**Calculated gap between filled and empty levels and maximum atomic spin moment of hydrogen interstitials**

This table lists the gap between filled and empty levels and maximum atomic spin moment of 10 hydrogen interstitials, calculated with PBE0@PBE in GPAW 26.7.0. The structures used here come from an earlier relaxation with PBEsol.

| crystal | crystal structure | defect | gap between filled and empty levels (eV) | max. spin moment of an atom (μB) |
|---|---|---|---|---|
| CsRb3H4 | Pm-3m | H interstitial, cell of 33 atoms | 1.291 | 0.029 |
| KReO4 | I4_1/a | H interstitial, cell of 25 atoms | 2.819 | 0.578 |
| ZnAl2O4 | spinel | H interstitial, cell of 29 atoms | 2.839 | 0.201 |
| SiO2 | P3_221 | H interstitial, cell of 28 atoms | 2.864 | 0.258 |
| K4PtGeF12 | P-3m1 | H interstitial, cell of 37 atoms | 3.652 | 0.649 |
| K2PtF6 | P-3m1 | H interstitial, cell of 28 atoms | 3.847 | 0.655 |
| Si3CO8 | C2 | H interstitial, cell of 25 atoms | 4.248 | 0.268 |
| LiBO2 | I-42d | H interstitial, cell of 33 atoms | 4.389 | 0.245 |
| K2Na3F5 | R-3m | H interstitial, cell of 31 atoms | 5.228 | 0.252 |
| CaF2 | I4/mmm | H interstitial, +1.5% biaxial strain in the (001) plane, cell of 25 atoms | 5.816 | 0.258 |

Among these, the H interstitial in CaF2 has the largest gap between filled and empty levels (5.816 eV) and the H interstitial in CsRb3H4 has the smallest gap between filled and empty levels (1.291 eV). In this table, the maximum atomic spin moment and the gap between filled and empty levels don't seem to be related in any clear way. On average, the gap between filled and empty levels is 4.636 eV for the 4 crystals that contain fluorine and 3.075 eV for the rest.